Sulfur vacancies: defect formation energy and outward shift of the neighbours

We calculated the defect formation energy and outward shift of the neighbours of 12 sulfur vacancies. The method was PBEsol. The program was VASP. The results are collected in the table below.

```
crystal	crystal structure	defect	defect formation energy (eV)	mean outward shift of neighbours (Å)
MgSc2S4	spinel	S vacancy, cell of 27 atoms	4.1	-0.12
In2S3	R-3c	S vacancy, cell of 29 atoms	1.0	-0.18
PdSeS	P2_1/c	S vacancy, cell of 23 atoms	2.2	0.00
K2Sb4S7	C2/c	S vacancy (site 1 of 4), cell of 25 atoms	1.4	-0.29
CuRh2S4	spinel	S vacancy, cell of 27 atoms	2.1	0.14
Zn3HgS4	P3m1	S vacancy (site 6 of 8), cell of 47 atoms	3.7	-0.21
Zr2HfS6	P-3m1	S vacancy (next to 3 S and 4 Zr), cell of 35 atoms	-0.1	-0.16
TiS	WC type	S vacancy, cell of 35 atoms	1.4	0.00
As2S3	–	S vacancy (site 1 of 6), sheet, cell of 19 atoms	0.6	-0.38
MgZnS2	P-4m2	S vacancy, +1.5% biaxial strain in the (001) plane, cell of 31 atoms	3.9	-0.19
Zn2Hg2SeS3	P3m1	S vacancy (next to 1 Hg and 3 Zn), cell of 31 atoms	2.2	-0.14
ReMoTe2S2	Imm2	S vacancy (next to 2 Mo and 1 Re), cell of 23 atoms	3.9	-0.04
```

Let us start with the outward shift of the neighbours. The S vacancy in CuRh2S4 has the largest outward shift of the neighbours in the table, at 0.14 Å. The S vacancy in As2S3 has the smallest, at −0.38 Å. The defect formation energy does not rise or fall in any clear way with the outward shift of the neighbours. For these crystals, the two seem unrelated.

The defects are neutral. Their energies refer to exchanging atoms with the pure elements.